The values of elastic constant C11 and volume per atom shown here for 13 crystals of four elements were obtained from calculations with SevenNet-l3i5, run in SevenNet 0.13.0.

| crystal | C11 (GPa) | volume per atom (Å³) |
|---|---|---|
| Ti2VCN2 (I4mm) | 404.2 | 9.52 |
| NbVSi3C5 (P3m1) | 298.9 | 11.42 |
| Cu6PdRuN2 (P4/mmm) | 278.6 | 11.60 |
| TaNbSi3C5 (P3m1) | 313.0 | 11.96 |
| NiCuIrRu (P4mm) | 403.3 | 12.96 |
| CoNiIrSi6 (I4mm) | 209.2 | 13.84 |
| TiNbAlC (P-6m2) | 244.2 | 14.36 |
| BaNaVF6 (P312) | 66.2 | 17.27 |
| NiCu2AuSn4 (P3m1) | 102.6 | 19.74 |
| Al2Ga3AsP4 (R3m) | 135.1 | 21.28 |
| Li2TaNbSe6 (R-3) | 69.5 | 21.94 |
| LiGa2CuSe4 (I-4) | 60.0 | 23.19 |
| MgZn2CdSe4 (P3m1) | 69.5 | 26.11 |

Crystals with a larger volume per atom tend to have a lower elastic constant C11, though not in every case. A departure from this pattern is seen for NiCuIrRu and NbVSi3C5. Their volumes per atom are 12.96 Å³ and 11.42 Å³, so NiCuIrRu has the larger volume per atom, but the elastic constants C11 are 403.3 GPa and 298.9 GPa, so the elastic constant C11 of NiCuIrRu is higher. Separating the table into crystals that contain selenium and those that do not gives mean elastic constants C11 of 66.3 GPa for the 3 in the first group and 245.5 GPa for the rest.